### Computed elastic constants C44 for a set of crystals that contain germanium

Calculations with PET-OMat-S in UPET supply the elastic constants C44 of the 11 crystals that contain germanium gathered in the following table. Unlike the other columns, the mean atomic mass comes from the formula, not from the calculations.

| crystal | structure | mean atomic mass (u) | C44 (GPa) |
|---|---|---|---|
| Ge2TeS | P4/mmm | 76 | 17 |
| Ni3Pt2Si3Ge2 | P3m1 | 80 | 25 |
| Ta2Ge2SnC | I-4m2 | 106 | 27 |
| Si3Ge3SnC | R3m | 54 | 39 |
| Co5Ni2SiGe3 | P-6m2 | 60 | 54 |
| Pt4GeTe5 | R-3m | 149 | 60 |
| Co3PdSi3Ge | R3 | 55 | 70 |
| Mn4SiGe3 | R3 | 58 | 83 |
| VFeGe | P-62m | 60 | 110 |
| Si3GeC4 | P3m1 | 26 | 147 |
| Si7GeC8 | P3m1 | 23 | 151 |

Crystals with a higher mean atomic mass mostly have a lower elastic constant C44. For VFeGe, the mean atomic mass of 60 u exceeds the 54 u of Si3Ge3SnC, yet its elastic constant C44 is higher, 110 GPa against 39 GPa, contrary to the trend. With 151 GPa, Si7GeC8 has the highest elastic constant C44 in the table, and Ge2TeS has the lowest, at 17 GPa.